### Results table: change in volume per atom and distance to the site's neighbours of fluorine-doped crystals that contain oxygen

For 17 fluorine-doped crystals that contain oxygen, the change in volume per atom and distance to the site's neighbours were calculated in UPET 0.3.1 at the PET-OMat-S level and are listed below.

| crystal | crystal structure | defect | change in volume (%) | mean distance to neighbours (Å) |
|---|---|---|---|---|
| Mg5ZnO6 | P2/m | F-doped, cell of 24 atoms | 4.553 | 2.2691 |
| Li7BiO6 | R3 | F-doped, cell of 28 atoms | 3.708 | 2.1100 |
| K2NbBiO6 | Fm-3m | F-doped, cell of 30 atoms | 2.326 | 2.2218 |
| MgZn4O5 | Cm | F-doped, cell of 30 atoms | 2.253 | 2.2104 |
| MgZn3O4 | P-4m2 | F-doped, cell of 32 atoms | 1.869 | 2.1975 |
| HfSn3O8 | Pmmm | F-doped, cell of 24 atoms | 1.726 | 2.2088 |
| BaSr2MgGe2O8 | P-3m1 | F-doped, cell of 28 atoms | 1.636 | 2.1652 |
| TiGe3O8 | Cmmm | F-doped, cell of 24 atoms | 1.590 | 2.1175 |
| SnO2 | I4_1/amd | F-doped, cell of 30 atoms | 1.482 | 2.2693 |
| AlAuO2 | R-3m | F-doped, cell of 28 atoms | 1.387 | 2.1263 |
| SrTiO3 | P4/mmm | F-doped, +1.5% biaxial strain in the (001) plane, cell of 30 atoms | 1.102 | 2.1577 |
| MgSc2GeO6 | P2_1/c | F-doped, cell of 40 atoms | 0.960 | 2.2298 |
| TiO2 | I4_1/amd | F-doped, cell of 30 atoms | 0.805 | 2.1383 |
| Ba2LaRuO6 | P-1 | F-doped, cell of 40 atoms | 0.546 | 2.1654 |
| ThHfSi2O8 | I-4m2 | F-doped, cell of 36 atoms | 0.476 | 1.6646 |
| Zr3HfO8 | Pmm2 | F-doped, cell of 24 atoms | 0.332 | 2.2310 |
| ZrO2 | Pca2_1 | F-doped, cell of 24 atoms | -0.292 | 2.2457 |

There is no evident trend linking distance to the site's neighbours to change in volume per atom in the data below.